The table lists the surface energy, electron affinity and mean nearest-neighbour distance of 20 films that contain oxygen. All values were calculated with r2SCAN in the unnamed plane-wave code.

```
crystal         crystal structure    film  surface energy (J/m²)  electron affinity (eV)  mean nearest-neighbour distance (Å)
AgIO4(001)                 I4_1/a  11.7 Å                   0.28                   6.686                               1.9041
In2O3(11-20)                 R-3c   8.3 Å                   1.50                   5.681                               2.0919
NbVO5(010)                     Cm   3.7 Å                   0.58                   4.513                               1.7360
BaSb2O6(11-20)              P-31m   8.1 Å                   1.20                   4.437                               2.0147
NbGaO4(010)                  P2/c  16.7 Å                   1.25                   4.364                               1.8962
TiO2(110)                    Pbcn   3.5 Å                   0.81                   4.360                               1.7873
LaBiTeO2(100)                I4mm   6.1 Å                   0.95                   4.199                               2.4482
AlInO3(10-10)            P6_3/mmc  11.3 Å                   1.17                   3.840                               1.9079
HfO2(100)                  P2_1/c   5.0 Å                   1.78                   3.475                               1.9891
LiNbO3(001)                  C2/c   4.9 Å                   1.70                   3.134                               1.8534
LaAgSO(100)                P4/nmm  12.3 Å                   0.96                   2.639                               2.4466
Si2N2O(110)                Cmc2_1  18.8 Å                   2.03                   2.569                               1.6545
GaBiO3(001)                  Pcca  14.9 Å                   1.42                   2.549                               1.8987
KBrO3(11-20)                  R3m  17.8 Å                   0.20                   2.257                               1.8876
SiO2(101)                P4_12_12   4.1 Å                   0.61                   2.256                               1.6254
ZrO2(100)                P4_2/nmc  16.3 Å                   1.44                   1.922                               2.0532
CuScO2(11-20)                R-3m   4.8 Å                   1.31                   1.758                               1.8696
SrSO3(010)                 P2_1/m  13.1 Å                   0.65                   1.525                               1.7362
Sr2TiO4(100)               I4/mmm   3.9 Å                   0.95                   0.917                               2.0481
KClO3(11-20)                  R3m   8.6 Å                   0.18                   0.804                               1.7512
```

In this table, the electron affinity says little about the mean nearest-neighbour distance. AgIO4(001) has the largest electron affinity in the table, 6.686 eV. KClO3(11-20) has the smallest electron affinity, 0.804 eV.